Using MACE 0.3.16 at the MACE-MPA-0 level, we calculated the bulk modulus, shear modulus and formation energy of 12 crystals that contain palladium. The table summarizes the results.

| crystal | bulk modulus (GPa) | shear modulus (GPa) | formation energy (eV/atom) |
|---|---|---|---|
| Ba2Pd4SbAsP2 (I4mm) | 47 | 22.20 | −0.7665 |
| CoPd2IrGe2 (P4/nmm) | 155 | 29.91 | −0.2766 |
| ScPd (CsCl type) | 99 | 33.28 | −0.9005 |
| ZnNi2PdSb4 (P2/m) | 90 | 36.38 | −0.2414 |
| Ti5Ni2PdSi8 (Pm) | 123 | 39.21 | −0.5260 |
| Ti3PdSi4 (Pm) | 123 | 46.42 | −0.5884 |
| CoPd8 (I4/mmm) | 153 | 56.02 | 0.0062 |
| Ni3Pd4 (R-3m) | 170 | 63.99 | 0.0571 |
| Fe3Co2Pd (P-3m1) | 190 | 67.49 | 0.0255 |
| NiPd (P4/nmm) | 180 | 69.80 | 0.0060 |
| MnFeNi3PdPt2 (Amm2) | 198 | 88.97 | −0.2043 |
| Co4Pd (Immm) | 182 | 90.80 | 0.0526 |

Among these crystals, the formation energy of Ni3Pd4 is highest, at 0.0571 eV/atom. That of ScPd is lowest, at −0.9005 eV/atom. In most cases, the shear modulus is higher where the formation energy is higher.

Ni3Pd4 departs from this trend: its formation energy of 0.0571 eV/atom exceeds the −0.2043 eV/atom of MnFeNi3PdPt2, yet its shear modulus of 63.99 GPa is lower than the 88.97 GPa of MnFeNi3PdPt2. CoPd2IrGe2 and Ti3PdSi4 break the trend as well: the formation energy of CoPd2IrGe2 is higher (−0.2766 eV/atom against −0.5884 eV/atom), while its shear modulus is lower (29.91 GPa against 46.42 GPa).